Crystals with the zinc-blende structure: density, band gap and lattice parameter a

The table lists the density, band gap and lattice parameter a of 8 crystals with the zinc-blende structure, calculated with PBE in the unnamed code. Mean atomic masses are derived from the formulae and do not result from the calculations.

```
crystal  density (g/cm³)  band gap (eV)  mean atomic mass (u)  a (Å)
BeSe                4.21            2.7                    44  5.178
CdS                 4.61            1.0                    72  5.927
LaN                 5.74            1.2                    76  5.613
InAs                5.32            0.0                    95  6.186
BaS                 3.23            2.8                    85  7.036
ZnS                 4.01            2.0                    49  5.443
HgS                 7.18            0.0                   116  5.992
HgSe                7.57            0.0                   140  6.260
```

The data show a general trend of mean atomic mass rising with lattice parameter a. BaS deviates from this trend: its lattice parameter a (7.036 Å) exceeds that of HgS (5.992 Å), yet its mean atomic mass (85 u) is lower than that of HgS (116 u). The lattice parameter a increases steadily in the series ZnS 5.443 Å, CdS 5.927 Å, HgS 5.992 Å. BaS has the largest lattice parameter a in the table (7.036 Å), and BeSe has the smallest lattice parameter a (5.178 Å). Despite similar lattice parameter a (6.186 Å for InAs, 6.260 Å for HgSe), the mean atomic mass differs markedly: 95 u against 140 u.